Using FLEUR MaX-R8.1 at the LDA level, we computed the minimum direct gaps of 7 crystals that contain thallium. The table collects these results. Keep in mind that the geometries come from an r2SCAN relaxation carried out beforehand. Unlike the other values, the mean atomic mass needs no calculation beyond the formula.

| crystal | minimum direct gap (eV) | mean atomic mass (u) |
|---|---|---|
| TlPbI3 (Cmcm) | 1.95 | 158.46 |
| GaTlTe2 (I4/mcm) | 0.45 | 132.33 |
| CaTlBr3 (cubic perovskite) | 3.43 | 96.83 |
| InTlS2 (I4/mcm) | 0.72 | 95.83 |
| ScTlS2 (P6_3/mmc) | 1.55 | 78.36 |
| CsNaYTlCl6 (F-43m) | 4.07 | 66.19 |
| AlGaTlP3 (P3m1) | 0.36 | 65.67 |

The mean atomic mass does not follow the minimum direct gap in any recognisable way in this set. No crystal in the table exceeds CsNaYTlCl6 in minimum direct gap (4.07 eV), and none falls below AlGaTlP3 (0.36 eV).